Density and volume per atom across a set of crystals that contain potassium

Using PW91 calculations run in Quantum ESPRESSO, the density and volume per atom were determined for 7 crystals that contain potassium. The results are shown below. The mean atomic mass listed in the table is obtained from the formula, not from the calculations.

| crystal | structure | density (g/cm³) | volume per atom (Å³) | mean atomic mass (u) |
|---|---|---|---|---|
| KTaO3 | cubic perovskite | 6.9 | 12.94 | 54 |
| K2WCl6 | Fm-3m | 3.2 | 27.57 | 53 |
| KCl | rock salt | 1.9 | 32.03 | 37 |
| K2Na2PCl | Pmn2_1 | 1.8 | 29.48 | 32 |
| KBiO3 | cubic perovskite | 6.3 | 15.59 | 59 |
| KI | rock salt | 3.0 | 46.11 | 83 |
| K4Na4AsPCl2 | Pm | 1.9 | 30.25 | 35 |

Sorting the crystals by volume per atom reveals a general tendency for the density to be lower where the volume per atom is larger. A counterexample is provided by KI, whose volume per atom of 46.11 Å³ is larger than the 29.48 Å³ of K2Na2PCl, while its density of 3.0 g/cm³ is higher than that of K2Na2PCl, which is 1.8 g/cm³. Although the atoms of KI take up more room than those of K2Na2PCl, KI is the denser of the two. This is because its mean atomic mass is higher, 83 u compared with 32 u, and density is mean atomic mass divided by volume per atom. Of the crystals listed, KI has the largest volume per atom (46.11 Å³), while the smallest volume per atom belongs to KTaO3 (12.94 Å³).